### Computed formation energy, volume per atom and density of states near the Fermi level for crystals that contain hafnium

The table lists the formation energy, volume per atom and density of states near the Fermi level of 9 crystals that contain hafnium, calculated with PBE in VASP 6.6.1. The mean atomic mass in the table was not a calculated result but followed from the formula.

```
crystal,structure,formation energy (eV/atom),mean atomic mass (u),volume per atom (Å³),DOS within 0.2 eV of the Fermi level (states/eV per atom)
Hf4W2BN,P-3m1,-0.2843,138,16.100,1.024
Zr4Hf3Sn,Pmm2,-0.1062,127,22.812,0.970
HfNi,Cmcm,-0.5180,119,16.272,0.675
Hf2TiMoN4,R3m,-1.3225,70,10.785,0.468
HfNbN2,I4_1/amd,-1.3849,75,11.231,0.451
HfNb2SiC2,P3m1,-0.6195,69,13.741,0.437
Hf2TiTaN4,P2/m,-1.5356,80,10.952,0.389
Zr2HfN3,I4/mmm,-1.7632,67,11.985,0.320
ZrHf2BC2,P3m1,-0.8059,81,13.200,0.243
```

Across the table, the volume per atom ranged from 10.785 Å³ for Hf2TiMoN4 to 22.812 Å³ for Zr4Hf3Sn. The volume per atom mostly rose with the formation energy across the table. Hf2TiMoN4 (formation energy −1.3225 eV/atom, volume per atom 10.785 Å³) and Zr2HfN3 (formation energy −1.7632 eV/atom, volume per atom 11.985 Å³) did not fit: the crystal with the higher formation energy had the smaller volume per atom. For the 5 entries that contain nitrogen, the mean volume per atom came to 12.211 Å³. For the others it came to 16.506 Å³.